## Values of work function and density of states near the Fermi level for films with (10-10) faces

The work function and density of states near the Fermi level shown here for 10 films with (10-10) faces come from r2SCAN+rVV10 calculations run in VASP 6.6.1. These calculations start from structures that were relaxed with r2SCAN beforehand.

\begin{tabular}{lrrrr}
\hline
crystal & crystal structure & film & work function (eV) & DOS within 0.2 eV of the Fermi level (states/eV per atom) \\
\hline
NbN(10-10) & NiAs type & 7.7 Å & 3.7 & 0.4 \\
NbMo2(10-10) & P-3m1 & 15.5 Å & 4.1 & 0.7 \\
RhPb(10-10) & P6/mmm & 11.4 Å & 4.2 & 0.6 \\
RhB(10-10) & NiAs type & 8.7 Å & 4.4 & 0.2 \\
TaN(10-10) & P-62m & 16.5 Å & 4.7 & 0.2 \\
Pd6Si2Ge(10-10) & P-62m & 22.7 Å & 4.8 & 0.2 \\
NiAs(10-10) & NiAs type & 15.6 Å & 5.1 & 0.5 \\
NiSe(10-10) & NiAs type & 15.8 Å & 5.2 & 0.6 \\
IrRu(10-10) & P-3m1 & 4.7 Å & 5.3 & 1.0 \\
AlP(10-10) & NiAs type & 9.3 Å & 5.9 & 0.2 \\
\hline
\end{tabular}

Knowing the density of states near the Fermi level of a crystal here doesn't tell you much about its work function.